Crystals of space group P2_1 that contain germanium: lattice parameter b and formation energy

Here are 7 crystals of space group P2_1 that contain germanium with their lattice parameter b and formation energy. The values come from LDA calculations run in CP2K 2026.2.

```
crystal    b (Å)  formation energy (eV/atom)
SiGeN2O    4.929                     -1.4345
Mg2SiGeN4  5.051                     -1.1987
Zn2SiGeN4  5.061                     -0.8603
Si3GeC2    5.496                      0.1539
SiGe5      5.814                      0.1469
Ge5Sn      6.021                      0.1429
Ge5Pb      6.053                      0.1859
```

- The formation energy ranges from -1.4345 eV/atom for SiGeN2O up to 0.1859 eV/atom for Ge5Pb.
- As a rule, a larger lattice parameter b goes along with a higher formation energy in this table, though it doesn't hold for every pair.
- Ge5Sn and Si3GeC2 go against it. The lattice parameter b of Ge5Sn is larger than that of Si3GeC2 (6.021 Å and 5.496 Å), but the formation energy of Ge5Sn is lower: 0.1429 eV/atom compared with 0.1539 eV/atom.
- For the 3 crystals that contain nitrogen, the mean formation energy is -1.1645 eV/atom. For all the others it is 0.1574 eV/atom.